Transverse speed of sound and elastic constant C12 of crystals of space group Fd-3m: calculated values

The table below lists the transverse speed of sound and elastic constant C12 of 8 crystals of space group Fd-3m. All values were calculated with PBE in the unnamed plane-wave code.

```
crystal,transverse speed of sound (km/s),C12 (GPa)
SnS2,2.4,26.64
AgNbO3,3.0,92.74
TaAgO3,2.8,95.84
VAgO3,2.4,131.16
SnSe2,1.9,21.70
AgPO3,3.7,153.40
Hf3N4,3.0,165.12
Si3N4,7.9,183.66
```

In general, the transverse speed of sound tends to be higher where the elastic constant C12 is higher. A counterexample is provided by VAgO3 and AgNbO3. With an elastic constant C12 of 131.16 GPa, VAgO3 exceeds the 92.74 GPa of AgNbO3 in this respect, yet its transverse speed of sound is lower: 2.4 km/s, as opposed to 3.0 km/s for AgNbO3. Among the crystals in the table, Si3N4 has the highest transverse speed of sound, at 7.9 km/s, and SnSe2 has the lowest transverse speed of sound, at 1.9 km/s.